Here are 21 crystals of space group C2/m with their density and volume per atom. These values come from PET-OMat-S calculations run in UPET 0.3.1. The mean atomic mass isn't a calculated result. It follows directly from the chemical formula.

```
crystal    density (g/cm³)  volume per atom (Å³)  mean atomic mass (u)
Sn5TeSe4              5.99                  28.7                 103.7
Zr2TiSnS8             3.61                  23.2                  50.5
ZrPt2SnS8             5.32                  22.3                  71.4
CaScGa8               5.36                  19.9                  64.3
V3MoSe8               6.27                  19.4                  73.4
Co3AuSn4              9.50                  18.5                 106.1
Mg3ZnS4               3.15                  17.6                  33.3
Ta2W2Mo3             14.63                  16.5                 145.3
Ti2SiGe               5.26                  15.5                  49.1
Pd3Pt2               15.34                  15.4                 141.9
Hf2Nb4C3              9.44                  14.9                  85.0
Co2NiPt3             15.56                  13.5                 127.0
NiRuMo               10.45                  13.5                  85.2
CoPd                 10.31                  13.3                  82.7
Co5Pd3               10.00                  12.7                  76.7
CaMnO2                4.16                  12.7                  31.8
YSc3In2N6             5.89                  12.6                  44.8
Zn2As2O7              4.75                  12.5                  35.7
YSc4N5                4.62                  12.2                  33.9
Na2CoSnO4             5.05                  11.8                  36.0
W5Mo3N8              13.42                  10.2                  82.4
```

Looking down the columns, crystals with a higher density usually also show a higher mean atomic mass. Co5Pd3 and Sn5TeSe4 go against the trend. The density is higher for Co5Pd3 (10.00 g/cm³ versus 5.99 g/cm³), but the mean atomic mass of Co5Pd3 (76.7 u) is lower than that of Sn5TeSe4 (103.7 u).

Compared with Co5Pd3, the crystal Sn5TeSe4 has heavier atoms but also more volume per atom, 28.7 Å³ against 12.7 Å³. Since density is mean atomic mass over volume per atom, the larger volume makes Sn5TeSe4 the less dense one. We see the same kind of exception with W5Mo3N8 and Co3AuSn4. Although the density of W5Mo3N8 is higher (13.42 g/cm³ against 9.50 g/cm³), its mean atomic mass is lower: 82.4 u for W5Mo3N8 versus 106.1 u for Co3AuSn4. Co3AuSn4 is less dense than W5Mo3N8 despite having heavier atoms. With a volume per atom of 18.5 Å³ against 10.2 Å³, the extra room explains the difference. Of all the entries, Mg3ZnS4 has the lowest density (3.15 g/cm³), while Co2NiPt3 has the highest (15.56 g/cm³). The mean density is 12.07 g/cm³ for the 3 crystals that contain platinum and 7.33 g/cm³ for all the others. With a density of 5.99 g/cm³ for Sn5TeSe4 and 5.89 g/cm³ for YSc3In2N6, the two are close in that respect, yet the mean atomic mass is quite different (103.7 u versus 44.8 u).